### Calculated density of states near the Fermi level and work function of films with (111) faces

For 16 films with (111) faces, the density of states near the Fermi level and work function were calculated with LDA using GPAW 26.7.0. The results are given in the table below. Before the properties were calculated, each structure had been relaxed at the PBE level.

```
crystal,crystal structure,film,DOS within 0.2 eV of the Fermi level (states/eV per atom),work function (eV)
LiZn(111),–,"11 Å, Li at the surface",0.4,2.9
Li2Zn3Cd(111),–,"11 Å, Cd at the surface",0.4,4.3
In2Cd3Ag3(111),–,"10 Å, Cd at the surface",0.3,4.3
W(111),–,"7 Å, W at the surface",0.9,4.6
Li2Zn3Cu(111),–,"11 Å, Cu at the surface",0.4,4.6
InAg3(111),–,"10 Å, Ag at the surface",0.4,4.7
Ag(111),fcc,16.8 Å,0.3,4.9
Fe3Ge(111),Cu3Au type,10.5 Å,0.7,5.0
Au(111),bcc,8.6 Å,0.4,5.1
AuW3(111),–,"7 Å, Au at the surface",0.9,5.1
CoSi2(111),fluorite,12.4 Å,0.5,5.2
ScPt3(111),–,"9 Å, Sc at the surface",1.0,5.2
Cu3Pd(111),Cu3Au type,4.3 Å,0.4,5.3
CoNi(111),–,"8 Å, Ni at the surface",1.4,5.3
Ni(111),fcc,12.2 Å,1.9,5.4
CoRh(111),–,"8 Å, Rh at the surface",1.6,5.6
```

With 5.6 eV, CoRh(111) showed the largest work function of all entries. At the other end, the work function of LiZn(111) was 2.9 eV. On the whole, the work function and the density of states near the Fermi level rose together: crystals whose work function was larger mostly also had a higher density of states near the Fermi level. For Cu3Pd(111) and W(111), the relation was reversed: Cu3Pd(111) had the larger work function (5.3 eV, compared with 4.6 eV), yet its density of states near the Fermi level (0.4 states/eV per atom) was lower than that of W(111) (0.9 states/eV per atom). Another exception concerned Ag(111) and LiZn(111). The work function of Ag(111), 4.9 eV, was larger than the 2.9 eV of LiZn(111), whereas its density of states near the Fermi level, 0.3 states/eV per atom, was lower than the 0.4 states/eV per atom found for LiZn(111). Averaged over the 3 crystals that contain zinc, the work function was 3.9 eV, whereas the average over the rest was 5.1 eV.